Computed mean nearest-neighbour distance and surface energy of films that contain selenium

For 10 films that contain selenium, the mean nearest-neighbour distance and surface energy listed in the table are results of calculations carried out with UPET at the PET-OMat-S level.

```json
[
  {"crystal": "BiSb3Te5Se(010)", "crystal structure": "Cm", "film": "4.3 Å", "mean nearest-neighbour distance (Å)": 2.76, "surface energy (J/m²)": 0.1},
  {"crystal": "Pb5Se2S3(11-20)", "crystal structure": "R-3m", "film": "4.2 Å", "mean nearest-neighbour distance (Å)": 2.77, "surface energy (J/m²)": 0.2},
  {"crystal": "NiSeS(001)", "crystal structure": "P2_1/c", "film": "5.7 Å", "mean nearest-neighbour distance (Å)": 2.28, "surface energy (J/m²)": 0.2},
  {"crystal": "CoNiSe4(110)", "crystal structure": "P2/m", "film": "11.6 Å", "mean nearest-neighbour distance (Å)": 2.38, "surface energy (J/m²)": 0.3},
  {"crystal": "AlGaSe3(010)", "crystal structure": "Cc", "film": "10.3 Å", "mean nearest-neighbour distance (Å)": 2.38, "surface energy (J/m²)": 0.3},
  {"crystal": "NaSbSeS(11-20)", "crystal structure": "R3m", "film": "10.2 Å", "mean nearest-neighbour distance (Å)": 2.63, "surface energy (J/m²)": 0.3},
  {"crystal": "InCuSe2(110)", "crystal structure": "I-42d", "film": "10.2 Å", "mean nearest-neighbour distance (Å)": 2.45, "surface energy (J/m²)": 0.3},
  {"crystal": "Cr3Se4(110)", "crystal structure": "C2/m", "film": "3.5 Å", "mean nearest-neighbour distance (Å)": 2.43, "surface energy (J/m²)": 0.4},
  {"crystal": "MnCrSe2(10-10)", "crystal structure": "P-3m1", "film": "9.9 Å", "mean nearest-neighbour distance (Å)": 2.62, "surface energy (J/m²)": 0.4},
  {"crystal": "Ti2SeS(11-20)", "crystal structure": "P-6m2", "film": "6.6 Å", "mean nearest-neighbour distance (Å)": 2.42, "surface energy (J/m²)": 0.9}
]
```

Knowing the surface energy of a crystal in this set says little about its mean nearest-neighbour distance, since the two vary without any evident pattern.